Density of states near the Fermi level, net spin moment per atom and degree of spin polarisation near the Fermi level across crystals of space group P-6m2, computed values

For 7 crystals of space group P-6m2 we computed the density of states near the Fermi level, net spin moment per atom and degree of spin polarisation near the Fermi level with PBE in SIESTA, and the results are collected in the table. The crystal structures were relaxed beforehand with PBEsol, a different method from the one used for these values.

<table>
<tr><th>crystal</th><th>DOS within 0.2 eV of the Fermi level (states/eV per atom)</th><th>net moment per atom (μB)</th><th>degree of spin polarisation (%)</th></tr>
<tr><td>Ni3Cu</td><td>1.5</td><td>0.42</td><td>75.5</td></tr>
<tr><td>CoNi2Ru</td><td>1.4</td><td>0.69</td><td>34.0</td></tr>
<tr><td>Co3Cu</td><td>1.0</td><td>1.18</td><td>66.5</td></tr>
<tr><td>Co3Ge2</td><td>0.9</td><td>0.41</td><td>33.4</td></tr>
<tr><td>V3Te2Se</td><td>0.9</td><td>0.98</td><td>39.6</td></tr>
<tr><td>Ti4TaN5</td><td>0.6</td><td>0.22</td><td>16.6</td></tr>
<tr><td>TiTa2CN2</td><td>0.5</td><td>0.14</td><td>6.8</td></tr>
</table>

Co3Cu has the largest net spin moment per atom in the table, at 1.18 μB, and TiTa2CN2 has the smallest net spin moment per atom, at 0.14 μB. A higher degree of spin polarisation near the Fermi level is usually found in the crystals with a larger net spin moment per atom, although not in every case. An example that breaks the trend is V3Te2Se, which has a larger net spin moment per atom than Ni3Cu (0.98 μB and 0.42 μB) but a degree of spin polarisation near the Fermi level that is lower (39.6 % and 75.5 %).